Computed density and maximum zone-centre phonon frequency without LO shift for crystals of space group P3m1

This entry gives the calculated density and maximum zone-centre phonon frequency without LO shift for 10 crystals of space group P3m1, obtained with PBEsol in the unnamed code.

| crystal | density (g/cm³) | max. phonon at Γ, no LO shift (cm⁻¹) |
|---|---|---|
| Cd3Hg3Te4Se2 | 6.889 | 176 |
| HgCdSe2 | 6.859 | 180 |
| Hg3Te2S | 7.850 | 238 |
| Hg6Se5S | 7.982 | 245 |
| In3Bi2P | 6.566 | 279 |
| Zn2Cd2TeSe2S | 5.446 | 304 |
| ZnGeO2 | 4.946 | 540 |
| GaIn3AsN3 | 6.496 | 544 |
| MgCd3O4 | 5.858 | 556 |
| AlGa2BAs4 | 4.857 | 589 |

The table places AlGa2BAs4 at the top in maximum zone-centre phonon frequency without LO shift with 589 cm⁻¹ and Cd3Hg3Te4Se2 at the bottom with 176 cm⁻¹. Crystals with a higher density tend to have a lower maximum zone-centre phonon frequency without LO shift, though not in every case. Against the trend, the maximum zone-centre phonon frequency without LO shift of Hg6Se5S is higher than that of Cd3Hg3Te4Se2, 245 cm⁻¹ against 176 cm⁻¹, although its density is higher, 7.982 g/cm³ against 6.889 g/cm³. A mean maximum zone-centre phonon frequency without LO shift of 210 cm⁻¹ holds for the 4 crystals that contain mercury, against 469 cm⁻¹ for the rest.